## Change in volume per atom and maximum gap near the Fermi level of point defects in crystals that contain selenium

I ran PBE+D3(BJ) calculations in GPAW 26.7.0 for 11 point defects in crystals that contain selenium. The table gives their change in volume per atom and maximum gap near the Fermi level.

| crystal | crystal structure | defect | change in volume (%) | max. gap near the Fermi level (eV) |
|---|---|---|---|---|
| Mo2TeSe3 | P3m1 | Bi-doped, cell of 24 atoms | 1.5 | 0.378 |
| W2SeS3 | P-6m2 | 8.33% Ta | 0.0 | 0.651 |
| WMoSe3S | P3m1 | P-doped, cell of 24 atoms | -1.4 | 0.518 |
| GaInTeSe | R3m | 25% I, −1.5% biaxial strain in the (0001) plane | 0.2 | 0.512 |
| Se | P3_121 | As-doped, +3% biaxial strain in the (0001) plane, cell of 27 atoms | -1.0 | 0.277 |
| MoSeS | Cm | 12.5% Br | 1.1 | 0.333 |
| MoSe2 | P6_3/mmc | 6.25% P, −3% biaxial strain in the (0001) plane | -1.8 | 0.395 |
| W3Se2S4 | P3m1 | Br-doped, cell of 36 atoms | 0.7 | 0.515 |
| WSeS | P-6m2 | Mo-doped, cell of 36 atoms | -0.1 | 0.527 |
| Ga3InSe4 | P2_1/m | Hg-doped, cell of 32 atoms | -0.8 | 0.364 |
| GaIn3TeSe3 | P3m1 | I-doped, cell of 32 atoms | 0.4 | 0.361 |

W2SeS3 with 8.33% Ta comes out with the largest maximum gap near the Fermi level, 0.651 eV. At the other end is As-doped Se, with 0.277 eV. Change in volume per atom and maximum gap near the Fermi level don't seem to be related here in any clear way. For the 4 crystals that contain tungsten, I get a mean maximum gap near the Fermi level of 0.553 eV. The remaining ones give 0.374 eV.